# Calculated Poisson's ratio, longitudinal speed of sound and shear modulus across elemental crystals

For 7 elemental crystals, the Poisson's ratio, longitudinal speed of sound and shear modulus listed here were calculated with RPBE, using the unnamed plane-wave code.

| crystal | structure | Poisson's ratio | longitudinal speed of sound (km/s) | shear modulus (GPa) |
|---|---|---|---|---|
| Si | diamond | 0.206 | 8.7 | 62.18 |
| Ru | fcc | 0.240 | 6.7 | 182.70 |
| Ni | fcc | 0.284 | 5.9 | 90.47 |
| Co | fcc | 0.286 | 6.0 | 93.15 |
| Cu | fcc | 0.333 | 4.7 | 47.26 |
| Pd | fcc | 0.380 | 4.2 | 38.69 |
| Au | fcc | 0.438 | 2.8 | 15.76 |

In general, a higher longitudinal speed of sound goes together with a higher shear modulus, though not in every case. Against this tendency, Si has a higher longitudinal speed of sound than Co (8.7 km/s against 6.0 km/s) but a lower shear modulus (62.18 GPa against 93.15 GPa). At the top of the range in shear modulus stands Ru with 182.70 GPa, while Au, with 15.76 GPa, sits at the bottom.